Volume per atom and density calculated for crystals that contain antimony

The table below gives volume per atom and density for 16 crystals that contain antimony. All values were obtained from r2SCAN+SOC calculations carried out in the unnamed code.

| crystal | volume per atom (Å³) | density (g/cm³) |
|---|---|---|
| In7Au4Sb (P-43m) | 23.9 | 9.93 |
| MgSiSbAs (I2_12_12_1) | 26.6 | 3.89 |
| Li3Sb (I4/mmm) | 17.5 | 3.38 |
| ZrZn4Sb2As2 (P4/mmm) | 22.5 | 6.11 |
| Ga4BSb2As3 (R3m) | 23.0 | 5.47 |
| Al2InSbAs2 (P3m1) | 26.7 | 4.57 |
| Th2SbN2 (I4/mmm) | 22.7 | 8.99 |
| In2CuSbSe2 (I-4m2) | 27.9 | 5.67 |
| B2SbN (P3m1) | 12.1 | 5.41 |
| InSb (wurtzite) | 35.2 | 5.57 |
| LaAgBiSb (P4/nmm) | 27.8 | 8.63 |
| YPtSb (half-Heusler) | 23.7 | 9.46 |
| Si3Sb4 (P6_3/m) | 32.4 | 4.19 |
| In3SbAsP (P3m1) | 29.7 | 5.33 |
| TaSiSb (P4/nmm) | 18.2 | 10.06 |
| InBSb2 (P3m1) | 26.0 | 5.89 |

- The density ranges from 3.38 g/cm³ for Li3Sb to 10.06 g/cm³ for TaSiSb.
- Within this table, the volume per atom and the density show no clear relation.
- Density follows directly from two quantities, the mean atomic mass and the volume per atom, as their ratio. If the mass is given in u and the volume in Å³, a factor of 1.6605 converts the result to g/cm³.